The table below lists the density, shear modulus and transverse speed of sound of 13 crystals of space group P4/mmm, calculated with SevenNet-l3i5 in SevenNet.

| crystal | density (g/cm³) | shear modulus (GPa) | transverse speed of sound (km/s) |
|---|---|---|---|
| K2TaSbO6 | 6.076 | 112.86 | 4.3 |
| FeNiIr2 | 16.316 | 96.76 | 2.4 |
| LaScAl2O6 | 5.356 | 92.45 | 4.2 |
| CaHf2SnO6 | 7.249 | 80.86 | 3.3 |
| NbMoCN | 8.270 | 76.70 | 3.0 |
| KLaNb2O6 | 5.601 | 66.37 | 3.4 |
| KCeRu2O6 | 6.392 | 51.86 | 2.8 |
| Mg2TeSe | 4.454 | 30.01 | 2.6 |
| Zn4Te2SeS | 6.103 | 24.83 | 2.0 |
| Cd4Te2SeS | 6.600 | 23.50 | 1.9 |
| Pb2SeS | 7.635 | 22.79 | 1.7 |
| NiRuGe2 | 9.517 | 21.47 | 1.5 |
| Hg4Te2SeS | 9.175 | 13.70 | 1.2 |

A tendency can be observed for the shear modulus to be higher in crystals whose transverse speed of sound is higher, though not without exceptions. Compared with FeNiIr2, KLaNb2O6 has the higher transverse speed of sound (3.4 km/s against 2.4 km/s) and nevertheless the lower shear modulus (66.37 GPa against 96.76 GPa), contrary to the tendency. The 5 crystals that contain selenium have a mean shear modulus of 22.97 GPa, against 74.92 GPa for the remaining crystals. The highest shear modulus in the table belongs to K2TaSbO6, at 112.86 GPa, while the lowest is that of Hg4Te2SeS, at 13.70 GPa.